Films with (11-20) faces compared by ionisation energy, minimum direct gap and electron affinity

This table covers 12 films with (11-20) faces. The ionisation energy, minimum direct gap and electron affinity shown for each were calculated with HSE06, with VASP 6.6.1 as the code. Before these calculations, all structures were relaxed with LDA.

```
crystal            crystal structure             film  ionisation energy (eV)  minimum direct gap (eV)  electron affinity (eV)
HgZnTe2(11-20)                   R3m            8.8 Å                     5.5                     1.90                     3.6
Al3BAs4(11-20)                   R3m            7.7 Å                     5.6                     1.71                     4.0
CdHgSeS(11-20)                  P3m1            6.3 Å                     6.3                     2.44                     3.8
Mg4Se3S(11-20)                   R3m           10.3 Å                     6.8                     3.88                     3.0
BaSrCuBrO2(11-20)                R3m            4.1 Å                     4.2                     2.88                     1.3
Al2PN(11-20)                    P3m1            3.4 Å                     6.4                     3.74                     2.8
Li5Br2Cl3(11-20)                R-3m            5.4 Å                     6.9                     5.39                     1.5
Si(11-20)                   P6_3/mmc  7.6 Å, H-capped                     5.3                     2.61                     3.0
InSb(11-20)                 wurtzite           11.4 Å                     5.1                     1.55                     3.6
ScAlN2(11-20)                  P-6m2            7.0 Å                     4.0                     2.07                     1.9
Ga3SbP2(11-20)                  P3m1            4.0 Å                     5.7                     2.48                     3.4
GaAlAs2(11-20)                   R3m            4.0 Å                     5.9                     2.64                     3.5
```

On the whole, the electron affinity goes down as the minimum direct gap goes up: where the minimum direct gap is larger, the electron affinity is mostly smaller. For GaAlAs2(11-20) against ScAlN2(11-20) it works the other way: the larger minimum direct gap belongs to GaAlAs2(11-20) (2.64 eV against 2.07 eV), but the electron affinity of GaAlAs2(11-20) is larger (3.5 eV against 1.9 eV). The largest electron affinity in the table belongs to Al3BAs4(11-20) (4.0 eV), and the smallest to BaSrCuBrO2(11-20) (1.3 eV).